### Calculated density of states near the Fermi level and degree of spin polarisation near the Fermi level for crystals of space group I4/mmm

Below are 7 crystals of space group I4/mmm with their density of states near the Fermi level and degree of spin polarisation near the Fermi level, each calculated with PBE using Quantum ESPRESSO 7.5. Geometries were relaxed with PBEsol in a preceding step.

```json
[
  {"crystal": "LiReBiSb", "DOS within 0.2 eV of the Fermi level (states/eV per atom)": 0.680, "degree of spin polarisation (%)": 8},
  {"crystal": "Co2Rh2Ru", "DOS within 0.2 eV of the Fermi level (states/eV per atom)": 1.135, "degree of spin polarisation (%)": 21},
  {"crystal": "VCo3", "DOS within 0.2 eV of the Fermi level (states/eV per atom)": 1.068, "degree of spin polarisation (%)": 39},
  {"crystal": "ZrRu2N3", "DOS within 0.2 eV of the Fermi level (states/eV per atom)": 0.519, "degree of spin polarisation (%)": 8},
  {"crystal": "CoCu2", "DOS within 0.2 eV of the Fermi level (states/eV per atom)": 0.798, "degree of spin polarisation (%)": 62},
  {"crystal": "Al2Co2Cu", "DOS within 0.2 eV of the Fermi level (states/eV per atom)": 0.701, "degree of spin polarisation (%)": 52},
  {"crystal": "Co3Cu", "DOS within 0.2 eV of the Fermi level (states/eV per atom)": 1.219, "degree of spin polarisation (%)": 74}
]
```

Where the degree of spin polarisation near the Fermi level is higher, the density of states near the Fermi level is mostly higher as well. Compare CoCu2 and Co2Rh2Ru: the degree of spin polarisation near the Fermi level is 62 % against 21 %, the density of states near the Fermi level 0.798 states/eV per atom against 1.135 states/eV per atom, so CoCu2 combines a higher degree of spin polarisation near the Fermi level with a density of states near the Fermi level that is lower. Mean degree of spin polarisation near the Fermi level: 63 % for the 3 crystals that contain copper, 19 % for the rest.